# Calculated minimum optical phonon frequency, formation energy and maximum zone-centre phonon frequency without LO shift of crystals of space group Pmmm

The following table collects minimum optical phonon frequency, formation energy and maximum zone-centre phonon frequency without LO shift for 9 crystals of space group Pmmm. These are calculated values, obtained with PBEsol using GPAW 26.7.0.

| crystal | min. optical phonon at Γ (cm⁻¹) | formation energy (eV/atom) | max. phonon at Γ, no LO shift (cm⁻¹) |
|---|---|---|---|
| Ti2ZnSi | 138 | -0.46 | 331.3 |
| AlCu2Au | 113 | -0.19 | 285.3 |
| Al4CoNi2Cu | 109 | -0.54 | 372.8 |
| AlNiCu | 92 | -0.13 | 408.2 |
| Ti2SiGe | 91 | -0.56 | 368.0 |
| Mg3ZnF8 | 66 | -3.21 | 517.4 |
| Hg3Sb | 20 | 0.03 | 128.9 |
| AlCuAg | -70 | 0.25 | 326.3 |
| Ta2SiGe | -89 | -0.21 | 363.1 |

Among the crystals in the table, Mg3ZnF8 has the highest maximum zone-centre phonon frequency without LO shift (517.4 cm⁻¹), and Hg3Sb has the lowest maximum zone-centre phonon frequency without LO shift (128.9 cm⁻¹). There is a tendency in the table for the formation energy to be lower where the maximum zone-centre phonon frequency without LO shift is higher. The tendency is not without exceptions. Compare AlNiCu with Ti2ZnSi: the maximum zone-centre phonon frequency without LO shift of AlNiCu, 408.2 cm⁻¹, is higher than the 331.3 cm⁻¹ of Ti2ZnSi, and yet the formation energy of AlNiCu, -0.13 eV/atom, is higher than that of Ti2ZnSi, -0.46 eV/atom. The phonon frequencies below follow the usual convention: imaginary frequencies are written as negative numbers. Any negative value therefore tells us that this form of the structure is not stable.